Calculated distance to the site's neighbours and change in volume per atom for 7 chlorine-doped crystals. Method r2SCAN, program VASP.

```
crystal	crystal structure	defect	mean distance to neighbours (Å)	change in volume (%)
Mg6TeSe3S2	P3m1	Cl-doped, cell of 48 atoms	2.66	0.3
SnPb2Se3	P-3m1	Cl-doped, cell of 24 atoms	3.16	0.4
Pb2SeS	P4/nmm	Cl-doped, cell of 32 atoms	3.15	0.9
CdSe	zinc blende	Cl-doped, cell of 32 atoms	2.82	1.3
Ge3C2S2	P3	Cl-doped, cell of 28 atoms	2.58	2.1
TiMoC2	R-3m	Cl-doped, cell of 28 atoms	2.47	4.4
Zr2HfTiO8	I-42m	Cl-doped, cell of 24 atoms	2.54	8.7
```

Range of distance to the site's neighbours: from 2.47 Å for Cl-doped TiMoC2 to 3.16 Å for Cl-doped SnPb2Se3. Where the change in volume per atom is larger, the distance to the site's neighbours is mostly smaller. Exception: Cl-doped Pb2SeS has the larger change in volume per atom (0.9 % vs 0.3 % for Cl-doped Mg6TeSe3S2), but its distance to the site's neighbours is larger (3.15 Å vs 2.66 Å). Mean distance to the site's neighbours: 2.95 Å for the 4 crystals that contain selenium, 2.53 Å for the others.